## Table of volume per atom and Fermi velocity for crystals that contain lithium

Calculations with PBE in Quantum ESPRESSO gave the volume per atom and Fermi velocity listed here for 12 crystals that contain lithium.

```
crystal	structure	volume per atom (Å³)	mean Fermi velocity (×10⁵ m/s)
LiAlAg2	Heusler	15.9	12.0
LiMg2Zn	Heusler	18.2	10.9
LiAg2Ge	Heusler	16.6	9.9
LiAgSn2	P-3m1	23.1	9.5
LiHg	WC type	20.6	9.2
LiMg	CsCl type	20.2	9.2
LiZnSn2	P-3m1	22.7	8.9
Li2Pt	P6/mmm	13.6	8.0
LiPd2As	Heusler	14.6	5.2
LiNi	CsCl type	11.2	3.8
LiMnO2	R3m	9.7	1.4
LiFeO2	R3m	9.7	1.3
```

A higher Fermi velocity is, as a rule, accompanied by a larger volume per atom. LiAlAg2 and LiZnSn2 go against this tendency. The Fermi velocity of LiAlAg2 is higher (12.0 ×10⁵ m/s against 8.9 ×10⁵ m/s), yet its volume per atom is smaller: 15.9 Å³ against 22.7 Å³. The 3 crystals that contain silver have a mean Fermi velocity of 10.5 ×10⁵ m/s, the others one of 6.4 ×10⁵ m/s.